Here we look at 8 sheets that contain selenium. Their net spin moment per atom and density of states near the Fermi level were calculated with revPBE, using GPAW, and are collected in the table. A relaxation with PBE preceded these calculations and provided the crystal structures.

\begin{tabular}{lrr}
\hline
crystal & net moment per atom (μB) & DOS within 0.2 eV of the Fermi level (states/eV per atom) \\
\hline
CoCuTeSe & 0.6 & 0.9 \\
CoNiTeSe & 0.5 & 0.9 \\
V2SbPSe6 & 0.4 & 0.8 \\
Fe2SbPSe6 & 0.2 & 0.8 \\
VSnSe3S & 0.1 & 0.5 \\
V3GeSe8 & 0.1 & 0.6 \\
VWSe2S2 & 0.0 & 0.4 \\
Ti2ReSn2Se10 & 0.0 & 0.5 \\
\hline
\end{tabular}

A mean density of states near the Fermi level of 0.6 states/eV per atom is found for the 4 crystals that contain vanadium, and one of 0.8 states/eV per atom for the rest. Crystals with a higher density of states near the Fermi level mostly have a larger net spin moment per atom as well.